## Calculated minimum direct gap, mean nearest-neighbour distance and density of crystals of space group Cm that contain phosphorus

The table lists the minimum direct gap, mean nearest-neighbour distance and density of 7 crystals of space group Cm that contain phosphorus. The values were calculated with PBE+D3(BJ) in SIESTA.

| crystal | minimum direct gap (eV) | mean nearest-neighbour distance (Å) | density (g/cm³) |
|---|---|---|---|
| Ga5InAs5P | 0.317 | 2.458 | 5.1 |
| Ga4In4As3P5 | 0.533 | 2.455 | 4.8 |
| Al3SbAsP | 0.846 | 2.444 | 3.5 |
| Al2Ga2As3P | 1.099 | 2.420 | 4.1 |
| Ga7SbAs2P4 | 0.724 | 2.404 | 4.7 |
| Al7SbAs2P4 | 0.727 | 2.402 | 3.1 |
| AlGa3As2P2 | 1.217 | 2.396 | 4.3 |

Most crystals with a larger mean nearest-neighbour distance show a smaller minimum direct gap. Compare Al3SbAsP and Ga7SbAs2P4. The mean nearest-neighbour distance is 2.444 Å for Al3SbAsP and 2.404 Å for Ga7SbAs2P4. The minimum direct gap is 0.846 eV for Al3SbAsP and 0.724 eV for Ga7SbAs2P4. So Al3SbAsP has the larger mean nearest-neighbour distance but the larger minimum direct gap.